This section collects the entropy at 298 K, Debye temperature, linear thermal expansion coefficient at 300 K and minimum optical phonon frequency of 9 crystals of three elements. Every value was obtained from PBE calculations carried out in VASP.

\begin{tabular}{lrrrrr}
\hline
crystal & structure & entropy at 298 K (J/(K·mol of atoms)) & elastic Debye temperature (K) & linear thermal expansion at 300 K (×10⁻⁶/K) & min. optical phonon at Γ (cm⁻¹) \\
\hline
Al2SbP & P-4m2 & 28 & 368 & 4.6 & 98.1 \\
CsCaH3 & cubic perovskite & 22 & 310 & 18.8 & 110.0 \\
AlInP2 & P-4m2 & 27 & 377 & 4.6 & 99.7 \\
Al4Sb3P & P-43m & 31 & 319 & 4.8 & 70.4 \\
Al3BN4 & P-43m & 9 & 1043 & 3.8 & 333.9 \\
AlBN2 & P-4m2 & 8 & 1192 & 3.7 & 425.7 \\
HgZnTe2 & P-4m2 & 48 & 164 & 10.3 & 29.7 \\
CsCaF3 & cubic perovskite & 34 & 322 & 18.6 & 84.2 \\
InCuO2 & R-3m & 25 & 335 & 5.4 & 122.0 \\
\hline
\end{tabular}

- Of the crystals listed, CsCaH3 has the largest linear thermal expansion coefficient at 300 K (18.8 ×10⁻⁶/K), while the smallest linear thermal expansion coefficient at 300 K belongs to AlBN2 (3.7 ×10⁻⁶/K).
- In these crystals, a larger linear thermal expansion coefficient at 300 K generally goes along with a lower Debye temperature.
- The trend does not hold for every pair. For CsCaH3 the linear thermal expansion coefficient at 300 K is 18.8 ×10⁻⁶/K, larger than the 10.3 ×10⁻⁶/K of HgZnTe2, but the Debye temperature of CsCaH3 is 310 K, which is higher than the 164 K found for HgZnTe2.
- For the 5 crystals that contain aluminium, the linear thermal expansion coefficient at 300 K averages 4.3 ×10⁻⁶/K. The remaining entries average 13.3 ×10⁻⁶/K.